# Volume per atom and density across crystals of space group R-3m

I calculated the volume per atom and density for 9 crystals of space group R-3m with PBEsol, using VASP, and put the results in the table below. The mean atomic mass isn't a calculated result. It follows directly from the formula.

| crystal | volume per atom (Å³) | density (g/cm³) | mean atomic mass (u) |
|---|---|---|---|
| AgW3 | 15.8 | 17.29 | 164.85 |
| W4C3 | 11.2 | 16.40 | 110.20 |
| Nb4Te3 | 20.5 | 8.74 | 107.77 |
| Zn4CdTe4Se | 22.6 | 7.07 | 96.33 |
| Hf3VN4 | 10.6 | 12.53 | 80.31 |
| CsNiCl3 | 24.7 | 4.01 | 59.59 |
| Mg5Hg2O7 | 10.7 | 7.03 | 45.34 |
| Mg2Mn3AlS8 | 17.5 | 3.37 | 35.49 |
| KCoO2 | 10.9 | 4.97 | 32.51 |

At the top end for density is AgW3 with 17.29 g/cm³. At the bottom is Mg2Mn3AlS8 with 3.37 g/cm³. Crystals with a higher mean atomic mass mostly have a higher density as well, though not in every case. One exception is Nb4Te3 compared with Hf3VN4: the mean atomic mass of Nb4Te3 is higher (107.77 u against 80.31 u), but its density is lower, at 8.74 g/cm³ against 12.53 g/cm³. For Nb4Te3 the atoms are heavier than for Hf3VN4, but the volume per atom is larger as well (20.5 Å³ against 10.6 Å³). Density is the ratio of mass to volume, and here the volume wins, so Nb4Te3 ends up less dense.